**Computed Fermi velocities for crystals of the Cu3Au type**

The table below lists the Fermi velocities of 13 crystals of the Cu3Au type, calculated at the PBE level with PySCF. Prior to these calculations, all structures were relaxed with PBEsol. The mean atomic mass requires no calculation, as it is fixed by the chemical formula.

```
crystal,mean Fermi velocity (×10⁵ m/s),mean atomic mass (u)
LuPt3,3.90,190.1
GdPt3,4.14,185.6
InPt3,3.92,175.0
YPt3,4.09,168.5
TiPt3,2.80,158.3
ScPt3,3.89,157.5
PtRu3,6.18,124.6
GdPd3,4.91,119.1
GaFe3,2.87,59.3
Ni3Si,1.67,51.0
Fe3Si,2.65,48.9
Al3Rh,6.14,46.0
Li3Si,6.93,12.2
```

No systematic connection between the Fermi velocity and the mean atomic mass is apparent in these data.